Below are the minimum optical phonon frequency, Young's modulus and bulk modulus of 12 crystals of space group Pm that contain tin. None of these values is measured: each was calculated with PET-MAD-S 1.6, using UPET 0.3.1.

```
crystal      min. optical phonon at Γ (cm⁻¹)  Young's modulus (GPa)  bulk modulus (GPa)
Cu2AgAu3Sn2                            31.02                   44.9                  93
Si2Sn3C3                              100.54                  167.0                 114
InCuAgSn                               44.88                   34.2                  65
Si6Ge3Sn7                              25.61                   75.5                  56
LiAg5Sn2                               63.00                   61.6                  68
Pt4SiSn3                               38.54                  109.0                 129
Cu6MoSnS8                              55.82                   67.7                  77
ZrSn2N4                                33.74                   70.1                 100
Si4GeSnN8                              84.83                  206.3                 210
Sn2Te2SeS                              59.03                   27.1                  22
Cu2Ag3PdSn2                            64.54                   63.2                  93
Cu3Ag3Sn2                              46.49                   67.2                  95
```

The Young's modulus ranges from 27.1 GPa for Sn2Te2SeS to 206.3 GPa for Si4GeSnN8. Crystals with a higher bulk modulus tend to have a higher Young's modulus as well, although the trend is not perfect. The trend does not hold everywhere. Compare Cu2AgAu3Sn2 and Si6Ge3Sn7, with a bulk modulus of 93 GPa and 56 GPa respectively. Although Cu2AgAu3Sn2 has the higher bulk modulus, its Young's modulus of 44.9 GPa is lower than the 75.5 GPa found for Si6Ge3Sn7. Of the crystals in the table, 4 contain silicon. Their mean Young's modulus is 139.4 GPa, whereas that of the rest is 54.5 GPa.